We calculated the elastic constant C11 and volume per atom of 12 crystals of space group I4_1/amd with PET-OMAD-S in UPET 0.3.1. The table collects the results.

| crystal | C11 (GPa) | volume per atom (Å³) |
|---|---|---|
| CrB | 502.27 | 8.130 |
| HfZnN2 | 411.55 | 11.039 |
| InPO4 | 236.13 | 11.078 |
| YScN2 | 350.34 | 12.768 |
| YVO4 | 238.65 | 13.135 |
| LaPO4 | 129.03 | 13.892 |
| ZrO2 | 320.01 | 14.162 |
| SrCu2O2 | 103.87 | 14.247 |
| SiSn2 | 117.89 | 22.904 |
| YVS4 | 100.74 | 23.357 |
| Sn | 66.64 | 26.780 |
| YVSe4 | 86.42 | 26.899 |

The crystals with a larger volume per atom mostly have a lower elastic constant C11. ZrO2 runs against this tendency: its volume per atom is larger than that of InPO4 (14.162 Å³ vs. 11.078 Å³), but its elastic constant C11 is higher (320.01 GPa vs. 236.13 GPa).

The volume per atom of LaPO4 (13.892 Å³) is close to that of ZrO2 (14.162 Å³), whereas their elastic constant C11 differs clearly, at 129.03 GPa and 320.01 GPa. Of all entries, CrB has the highest elastic constant C11 and Sn the lowest elastic constant C11, with 502.27 GPa and 66.64 GPa.